# Films with (110) faces that contain nitrogen: mean nearest-neighbour distance and work function

The values of mean nearest-neighbour distance and work function in the table come from PBE calculations in VASP on 20 films with (110) faces that contain nitrogen.

```json
[
  {"crystal": "MnFe2N3(110)", "crystal structure": "–", "film": "9 Å, Mn at the surface", "mean nearest-neighbour distance (Å)": 1.7849, "work function (eV)": 5.16},
  {"crystal": "FeN(110)", "crystal structure": "zinc blende", "film": "10.5 Å", "mean nearest-neighbour distance (Å)": 1.7991, "work function (eV)": 4.98},
  {"crystal": "Ga3P2N(110)", "crystal structure": "–", "film": "12 Å, N at the surface", "mean nearest-neighbour distance (Å)": 2.1770, "work function (eV)": 4.86},
  {"crystal": "Ga5As3N2(110)", "crystal structure": "–", "film": "10 Å, N at the surface", "mean nearest-neighbour distance (Å)": 2.2124, "work function (eV)": 4.78},
  {"crystal": "Al5As3N2(110)", "crystal structure": "–", "film": "10 Å, N at the surface", "mean nearest-neighbour distance (Å)": 2.1748, "work function (eV)": 4.69},
  {"crystal": "In5As3N2(110)", "crystal structure": "–", "film": "11 Å, N at the surface", "mean nearest-neighbour distance (Å)": 2.4010, "work function (eV)": 4.57},
  {"crystal": "In2B5N7(110)", "crystal structure": "–", "film": "9 Å, In at the surface", "mean nearest-neighbour distance (Å)": 1.6528, "work function (eV)": 4.09},
  {"crystal": "YInN2(110)", "crystal structure": "P4/mmm", "film": "9.6 Å", "mean nearest-neighbour distance (Å)": 2.3413, "work function (eV)": 3.70},
  {"crystal": "HfN(110)", "crystal structure": "rock salt", "film": "11.3 Å", "mean nearest-neighbour distance (Å)": 2.2079, "work function (eV)": 3.65},
  {"crystal": "MoN(110)", "crystal structure": "I4/mmm", "film": "4.0 Å", "mean nearest-neighbour distance (Å)": 1.9707, "work function (eV)": 3.62},
  {"crystal": "TiN(110)", "crystal structure": "rock salt", "film": "6.0 Å", "mean nearest-neighbour distance (Å)": 2.0106, "work function (eV)": 3.28},
  {"crystal": "TiNb2CN2(110)", "crystal structure": "I4mm", "film": "8.8 Å", "mean nearest-neighbour distance (Å)": 2.1195, "work function (eV)": 3.21},
  {"crystal": "Ga2B5N7(110)", "crystal structure": "–", "film": "9 Å, Ga at the surface", "mean nearest-neighbour distance (Å)": 1.6110, "work function (eV)": 3.11},
  {"crystal": "HfTi2CN2(110)", "crystal structure": "I4/mmm", "film": "8.9 Å", "mean nearest-neighbour distance (Å)": 2.0896, "work function (eV)": 3.03},
  {"crystal": "ZrN(110)", "crystal structure": "rock salt", "film": "13.0 Å", "mean nearest-neighbour distance (Å)": 2.2299, "work function (eV)": 2.92},
  {"crystal": "Hf2CN(110)", "crystal structure": "P4/mmm", "film": "6.9 Å", "mean nearest-neighbour distance (Å)": 2.2429, "work function (eV)": 2.86},
  {"crystal": "Hf2TiN3(110)", "crystal structure": "I4/mmm", "film": "4.5 Å", "mean nearest-neighbour distance (Å)": 2.1622, "work function (eV)": 2.64},
  {"crystal": "ZrHfCN(110)", "crystal structure": "P4/mmm", "film": "4.6 Å", "mean nearest-neighbour distance (Å)": 2.2276, "work function (eV)": 2.58},
  {"crystal": "HfTiN2(110)", "crystal structure": "P4/mmm", "film": "6.6 Å", "mean nearest-neighbour distance (Å)": 2.1384, "work function (eV)": 2.45},
  {"crystal": "Zr2TiN3(110)", "crystal structure": "I4/mmm", "film": "6.8 Å", "mean nearest-neighbour distance (Å)": 2.1564, "work function (eV)": 2.42}
]
```

Across the table, the mean nearest-neighbour distance gives no clear guide to the work function. A mean nearest-neighbour distance of 2.1770 Å for Ga3P2N(110) and 2.1622 Å for Hf2TiN3(110) puts the two close together, but the work function sets them apart: 4.86 eV against 2.64 eV.